The table below gives the transverse speed of sound, shear modulus and longitudinal speed of sound of 14 crystals of space group Pmmn. All values come from PET-MAD-S 1.6 calculations carried out in UPET.

| crystal | transverse speed of sound (km/s) | shear modulus (GPa) | longitudinal speed of sound (km/s) |
|---|---|---|---|
| ScTiN2 | 5.91 | 169 | 9.785 |
| YScN2 | 5.09 | 134 | 8.140 |
| Zr2CN | 4.80 | 158 | 7.898 |
| ScInN2 | 4.23 | 117 | 7.304 |
| HfTiC2 | 4.40 | 176 | 7.089 |
| TiV | 2.82 | 43 | 5.639 |
| CaCdF4 | 2.63 | 33 | 5.434 |
| VPdPt | 2.54 | 88 | 4.843 |
| Li2Al3Ag3 | 2.25 | 28 | 4.382 |
| BaSrCl4 | 2.01 | 13 | 4.000 |
| Cu2AgSn | 1.73 | 28 | 3.829 |
| LiAgCl2 | 1.89 | 14 | 3.812 |
| K3AuSi4 | 1.95 | 12 | 3.611 |
| Au3Pb | 0.89 | 12 | 2.323 |

The table shows a general tendency for the transverse speed of sound to rise as the longitudinal speed of sound rises. One exception concerns Cu2AgSn and K3AuSi4: Cu2AgSn has the higher longitudinal speed of sound, 3.829 km/s compared with 3.611 km/s, but its transverse speed of sound, 1.73 km/s, is lower than the 1.95 km/s of K3AuSi4. The mean longitudinal speed of sound is 8.282 km/s among the 4 crystals that contain nitrogen and 4.496 km/s among the others. ScTiN2 shows the highest longitudinal speed of sound in the table (9.785 km/s), while Au3Pb shows the lowest (2.323 km/s).